Calculated maximum atomic spin moments of crystals that contain nickel

We calculated the maximum atomic spin moments of 11 crystals that contain nickel with revPBE, running Quantum ESPRESSO, and the values are set out in the table below. The crystal structures had been relaxed beforehand with PBEsol. The mean atomic mass listed in the table followed from the formula alone, not from the calculations.

```
crystal                max. spin moment of an atom (μB)  mean atomic mass (u)
NiReBi (half-Heusler)                              1.78                 151.3
FeNiB2 (Imma)                                      0.82                  34.0
FeNi2Pt (Pmmm)                                     2.79                  92.1
NiO (rock salt)                                    1.28                  37.3
MgTi2NiO6 (R3)                                     1.51                  27.5
NiO (Cmc2_1)                                       1.29                  37.3
Fe8Co3Ni (Pm-3m)                                   2.73                  56.9
LaMn2Ni3 (P6/mmm)                                  3.07                  70.8
Ba2NiWO6 (Fm-3m)                                   1.61                  61.3
FeCo2Ni (P-6m2)                                    2.33                  58.1
FeNi2Pt (Cmmm)                                     2.96                  92.1
```

The mean atomic mass and the maximum atomic spin moment went largely together: a higher mean atomic mass usually came with a larger maximum atomic spin moment. An exception was found in NiReBi and LaMn2Ni3. Although the mean atomic mass was higher for NiReBi (151.3 u) than for LaMn2Ni3 (70.8 u), the maximum atomic spin moment of NiReBi was smaller: 1.78 μB against 3.07 μB. The tendency was likewise broken by NiO (rock salt) when set beside MgTi2NiO6. Its mean atomic mass was higher, 37.3 u as opposed to 27.5 u for MgTi2NiO6, while its maximum atomic spin moment was smaller, 1.28 μB as opposed to 1.51 μB. The 4 crystals that contain oxygen had a mean maximum atomic spin moment of 1.42 μB, the others one of 2.35 μB.